## Surface energy and mean nearest-neighbour distance across films with (100) faces that contain tungsten

For 12 films with (100) faces that contain tungsten, surface energy and mean nearest-neighbour distance were calculated with PET-MAD-S 1.6, using UPET. The results are tabulated below.

<table>
<tr><th>crystal</th><th>crystal structure</th><th>film</th><th>surface energy (J/m²)</th><th>mean nearest-neighbour distance (Å)</th></tr>
<tr><td>TiWO4(100)</td><td>Pmma</td><td>7.9 Å</td><td>1.2</td><td>1.852</td></tr>
<tr><td>WMo3N2(100)</td><td>Imm2</td><td>6.3 Å</td><td>2.2</td><td>2.075</td></tr>
<tr><td>WSO(100)</td><td>Cmmm</td><td>13.8 Å</td><td>0.6</td><td>2.095</td></tr>
<tr><td>WP(100)</td><td>Pnma</td><td>11.4 Å</td><td>2.5</td><td>2.442</td></tr>
<tr><td>W2MoSi6(100)</td><td>C2/m</td><td>15.7 Å</td><td>2.2</td><td>2.557</td></tr>
<tr><td>WMoSi2Ge2(100)</td><td>C2/m</td><td>8.1 Å</td><td>1.6</td><td>2.558</td></tr>
<tr><td>NbWSi2Ge2(100)</td><td>C2/m</td><td>16.3 Å</td><td>1.6</td><td>2.601</td></tr>
<tr><td>Ga5W2(100)</td><td>P4/mbm</td><td>13.6 Å</td><td>1.7</td><td>2.612</td></tr>
<tr><td>Ta2NbW5(100)</td><td>I4/mmm</td><td>4.5 Å</td><td>3.1</td><td>2.636</td></tr>
<tr><td>RhW(100)</td><td>Pmma</td><td>8.8 Å</td><td>2.8</td><td>2.638</td></tr>
<tr><td>NbW2(100)</td><td>I4/mmm</td><td>4.8 Å</td><td>3.7</td><td>2.670</td></tr>
<tr><td>IrW(100)</td><td>Pmma</td><td>6.7 Å</td><td>3.0</td><td>2.673</td></tr>
</table>

A larger mean nearest-neighbour distance generally goes with a higher surface energy, though not in every case. The tendency does not hold for WMoSi2Ge2(100) and WMo3N2(100). Despite a larger mean nearest-neighbour distance (2.558 Å against 2.075 Å), WMoSi2Ge2(100) has a lower surface energy, 1.6 J/m² against 2.2 J/m².

WMo3N2(100) (2.075 Å) and WSO(100) (2.095 Å) are close in mean nearest-neighbour distance, yet their surface energy is 2.2 J/m² and 0.6 J/m². For the 3 crystals that contain niobium, the mean surface energy comes to 2.8 J/m². The other crystals give 2.0 J/m². NbW2(100) has the highest surface energy, 3.7 J/m². WSO(100) has the lowest, 0.6 J/m².